Results for crystals of space group P4/mmm: transverse speed of sound, elastic constant C12 and mean nearest-neighbour distance

For 15 crystals of space group P4/mmm, the transverse speed of sound, elastic constant C12 and mean nearest-neighbour distance were calculated with PBEsol using the unnamed plane-wave code, and the table gives the results.

```json
[
  {"crystal": "Ti2NiMo", "transverse speed of sound (km/s)": 2.6, "C12 (GPa)": 169.0, "mean nearest-neighbour distance (Å)": 2.642},
  {"crystal": "HfNbC2", "transverse speed of sound (km/s)": 4.5, "C12 (GPa)": 188.6, "mean nearest-neighbour distance (Å)": 2.258},
  {"crystal": "Sr3MgO4", "transverse speed of sound (km/s)": 3.6, "C12 (GPa)": 62.0, "mean nearest-neighbour distance (Å)": 2.302},
  {"crystal": "Al6CuW", "transverse speed of sound (km/s)": 2.2, "C12 (GPa)": 118.3, "mean nearest-neighbour distance (Å)": 2.711},
  {"crystal": "Al5Co4Ru", "transverse speed of sound (km/s)": 4.3, "C12 (GPa)": 131.0, "mean nearest-neighbour distance (Å)": 2.465},
  {"crystal": "RuW", "transverse speed of sound (km/s)": 3.0, "C12 (GPa)": 140.2, "mean nearest-neighbour distance (Å)": 2.726},
  {"crystal": "SrSn2PbO6", "transverse speed of sound (km/s)": 3.4, "C12 (GPa)": 90.4, "mean nearest-neighbour distance (Å)": 2.198},
  {"crystal": "Ti5Ni3", "transverse speed of sound (km/s)": 2.8, "C12 (GPa)": 105.8, "mean nearest-neighbour distance (Å)": 2.579},
  {"crystal": "Li5TiAs2N", "transverse speed of sound (km/s)": 3.9, "C12 (GPa)": 36.1, "mean nearest-neighbour distance (Å)": 2.192},
  {"crystal": "NiPdSn4", "transverse speed of sound (km/s)": 1.7, "C12 (GPa)": 85.2, "mean nearest-neighbour distance (Å)": 2.717},
  {"crystal": "AlRu2Mo3", "transverse speed of sound (km/s)": 3.5, "C12 (GPa)": 81.7, "mean nearest-neighbour distance (Å)": 2.694},
  {"crystal": "Ba2TiFeO6", "transverse speed of sound (km/s)": 4.1, "C12 (GPa)": 102.2, "mean nearest-neighbour distance (Å)": 2.102},
  {"crystal": "Al6Cu3PtRu2", "transverse speed of sound (km/s)": 3.0, "C12 (GPa)": 129.2, "mean nearest-neighbour distance (Å)": 2.570},
  {"crystal": "ZnCdSn2O4", "transverse speed of sound (km/s)": 2.2, "C12 (GPa)": 96.1, "mean nearest-neighbour distance (Å)": 2.376},
  {"crystal": "Ta5Mo3", "transverse speed of sound (km/s)": 2.1, "C12 (GPa)": 166.1, "mean nearest-neighbour distance (Å)": 2.752}
]
```

The highest transverse speed of sound in the table belongs to HfNbC2, at 4.5 km/s, and the lowest to NiPdSn4, at 1.7 km/s. As the mean nearest-neighbour distance increases, the transverse speed of sound mostly decreases. The tendency fails for AlRu2Mo3 and ZnCdSn2O4. Although AlRu2Mo3 has the larger mean nearest-neighbour distance, 2.694 Å against 2.376 Å, its transverse speed of sound of 3.5 km/s is higher than the 2.2 km/s of ZnCdSn2O4. Calculations of this kind do not show whether all of these crystals can be made. Some exist only on paper.